Calculated mean nearest-neighbour distance, minimum direct gap and formation energy for crystals that contain oxygen

The table below lists the mean nearest-neighbour distance, minimum direct gap and formation energy of 15 crystals that contain oxygen, as calculated with PBE in VASP 6.6.1.

```
crystal     structure  mean nearest-neighbour distance (Å)  minimum direct gap (eV)  formation energy (eV/atom)
LaAlO3           Imma                                2.030                    3.894                      -3.318
Y2Si2O7        P2_1/m                                1.739                    5.322                      -3.244
NaLaZrTiO6       P2/m                                2.108                    2.354                      -3.093
Sc2HfPbO6      Pmn2_1                                2.128                    3.146                      -2.987
KScHf2O6       P4/mmm                                2.184                    2.104                      -2.982
BaZrHfPbO6       P4mm                                2.221                    3.504                      -2.924
SiO2              I-4                                1.624                    5.641                      -2.809
HfCdO3            R3c                                2.102                    2.343                      -2.537
HfTiPb2O6        I4mm                                2.068                    2.773                      -2.443
SnSiO4           Pmma                                1.719                    2.141                      -1.955
Cd2SiGeO6          R3                                1.914                    1.906                      -1.696
GeSnO4       P2_12_12                                1.945                    1.053                      -1.558
MoTe3O12          R-3                                1.926                    1.799                      -1.059
Na3AuO2          R-3c                                2.192                    2.339                      -1.049
Bi2SeO2        I4/mmm                                2.538                    1.314                      -0.976
```

The formation energy ranges from -3.318 eV/atom for LaAlO3 to -0.976 eV/atom for Bi2SeO2. In general, a higher formation energy goes together with a smaller minimum direct gap. SiO2 and NaLaZrTiO6 form an exception: with formation energy values of -2.809 eV/atom and -3.093 eV/atom, the minimum direct gap of SiO2 (5.641 eV) is larger than that of NaLaZrTiO6 (2.354 eV).